Calculated effective hole mass and band gap of crystals of three elements

For 6 crystals of three elements, the effective hole mass and band gap given in the table were obtained from PW91 calculations performed with VASP 6.6.1. The mean atomic mass requires no calculation, as it is fixed by the chemical formula.

| crystal | structure | hole mass (mₑ) | mean atomic mass (u) | band gap (eV) |
|---|---|---|---|---|
| LiBS2 | R3m | 0.8 | 20 | 1.07 |
| TiSi3O8 | P2/m | 1.6 | 22 | 1.17 |
| TiSiO4 | Cmmm | 1.9 | 23 | 1.06 |
| NaScO2 | R-3m | 1.0 | 25 | 3.99 |
| ScAlN2 | P-4m2 | 1.9 | 25 | 2.17 |
| LaLuO3 | I4/mcm | 0.7 | 72 | 3.03 |

Across the table, the band gap generally follows the mean atomic mass: where the mean atomic mass is higher, the band gap is usually larger too. Not all pairs follow the trend. For TiSiO4, the mean atomic mass is higher than for LiBS2 (23 u against 20 u), while the band gap of TiSiO4 (1.06 eV) is smaller than that of LiBS2 (1.07 eV). The largest band gap in the table is found for NaScO2, at 3.99 eV, and the smallest for TiSiO4, at 1.06 eV.

With PW91, calculated band gaps usually come out smaller than the measured values.